The data set covers 15 crystals that contain tin. Their density of states near the Fermi level, Fermi velocity and volume per atom are computed values, from LDA calculations run in GPAW.

| crystal | structure | DOS within 0.2 eV of the Fermi level (states/eV per atom) | mean Fermi velocity (×10⁵ m/s) | volume per atom (Å³) |
|---|---|---|---|---|
| Ni3Sn | Cu3Au type | 0.65 | 1.6 | 11.990 |
| ZrNi2Sn | Heusler | 0.55 | 3.9 | 14.613 |
| HfNi2Sn | Heusler | 0.51 | 4.2 | 14.410 |
| GeSn | R-3m | 0.17 | 5.4 | 27.910 |
| SnC | rock salt | 0.40 | 6.7 | 12.954 |
| LiMgRhSn | F-43m | 0.40 | 7.9 | 15.509 |
| InAuPdSn | P3m1 | 0.48 | 8.2 | 20.189 |
| LiMg2Sn | Cm | 0.33 | 9.0 | 20.612 |
| MgZnSn | half-Heusler | 0.23 | 9.1 | 20.539 |
| CuSn | P4/nmm | 0.40 | 9.4 | 17.829 |
| PtSn | NiAs type | 0.36 | 9.8 | 19.498 |
| Li2AgSn | F-43m | 0.25 | 10.5 | 16.325 |
| Li2AuSn | F-43m | 0.24 | 10.8 | 16.135 |
| Au3Sn | P-6m2 | 0.31 | 11.4 | 18.512 |
| AuSn | NiAs type | 0.31 | 11.5 | 21.969 |

There is a broad tendency for a larger volume per atom to go with a lower density of states near the Fermi level. InAuPdSn and Li2AuSn go against this tendency. The volume per atom of InAuPdSn is larger (20.189 Å³ compared with 16.135 Å³), but its density of states near the Fermi level, at 0.48 states/eV per atom, is higher than the 0.24 states/eV per atom of Li2AuSn. The values of volume per atom span from 11.990 Å³ (Ni3Sn) up to 27.910 Å³ (GeSn). InAuPdSn (20.189 Å³) and MgZnSn (20.539 Å³) are almost matched in volume per atom, yet their density of states near the Fermi level differs noticeably, at 0.48 states/eV per atom and 0.23 states/eV per atom respectively. Averaged over the 3 entries that contain nickel, the volume per atom is 13.671 Å³, compared with 18.998 Å³ for the rest.